Crystals that contain molybdenum: calculated formation energy, density and density of states near the Fermi level

For 7 crystals that contain molybdenum I computed formation energy, density and density of states near the Fermi level at the PBE level in VASP 6.6.1. The table gives the values.

| crystal | structure | formation energy (eV/atom) | density (g/cm³) | DOS within 0.2 eV of the Fermi level (states/eV per atom) |
|---|---|---|---|---|
| RuMoN2 | P6_3/mmc | 0.071 | 9.3 | 0.77 |
| TaCo4Mo | F-43m | -0.085 | 11.5 | 1.78 |
| TaMo3N4 | R-3m | -0.252 | 10.5 | 0.67 |
| NbMoTe3 | P2_1/m | -0.252 | 7.9 | 0.55 |
| NbMoCN | P4/mmm | -0.377 | 8.3 | 0.66 |
| FeMoP2 | P-3m1 | -0.542 | 6.7 | 0.64 |
| Hf3MoN2 | Amm2 | -1.021 | 12.5 | 0.48 |

I find the highest density of states near the Fermi level for TaCo4Mo (1.78 states/eV per atom) and the lowest for Hf3MoN2 (0.48 states/eV per atom). The formation energy and the density of states near the Fermi level tend to rise together: a higher formation energy usually comes with a higher density of states near the Fermi level. An exception is NbMoTe3: its formation energy (-0.252 eV/atom) is higher than that of NbMoCN (-0.377 eV/atom), yet its density of states near the Fermi level (0.55 states/eV per atom) is lower than that of NbMoCN (0.66 states/eV per atom). As is usual for PBE, the volumes are expected to be slightly larger than measured and the densities slightly lower.